For 10 crystals of three elements, the table lists effective electron mass, minimum optical phonon frequency and electronic permittivity. These are calculated values, obtained with r2SCAN+D4 in the unnamed plane-wave code.

| crystal | structure | electron mass (mₑ) | min. optical phonon at Γ (cm⁻¹) | electronic relative permittivity |
|---|---|---|---|---|
| SrCa2O3 | Immm | 0.41 | −193 | 3.53 |
| AlAuS2 | P6_3/mmc | 0.31 | 33 | 7.10 |
| K3SI | R3 | 0.39 | 34 | 2.71 |
| RbPF6 | R-3 | 0.57 | 69 | 1.91 |
| RbAsF6 | R-3 | 0.87 | 74 | 1.99 |
| Ca2ZnO3 | P-3m1 | 0.41 | 88 | 3.92 |
| Al4AsP3 | Amm2 | 0.31 | 92 | 7.52 |
| Ga2BP3 | Imm2 | 0.33 | 112 | 9.67 |
| LiH2N | I-4 | 0.56 | 120 | 2.61 |
| Mg2ZnO3 | P-3m1 | 0.34 | 144 | 3.45 |

Of all the crystals here, Ga2BP3 has the highest electronic permittivity (9.67) and RbPF6 the lowest (1.91). Broadly, the higher the electronic permittivity, the smaller the effective electron mass, though the rule is not strict. Ca2ZnO3 has a higher electronic permittivity than Mg2ZnO3 (3.92 against 3.45), but its effective electron mass, 0.41 mₑ, is larger than that of Mg2ZnO3, 0.34 mₑ. Averaged over the 3 crystals that contain phosphorus, the electronic permittivity is 6.37. For the others it is 3.62. Any negative value in the phonon frequency column should be read as an imaginary frequency. That tells us the structure is not stable as it stands.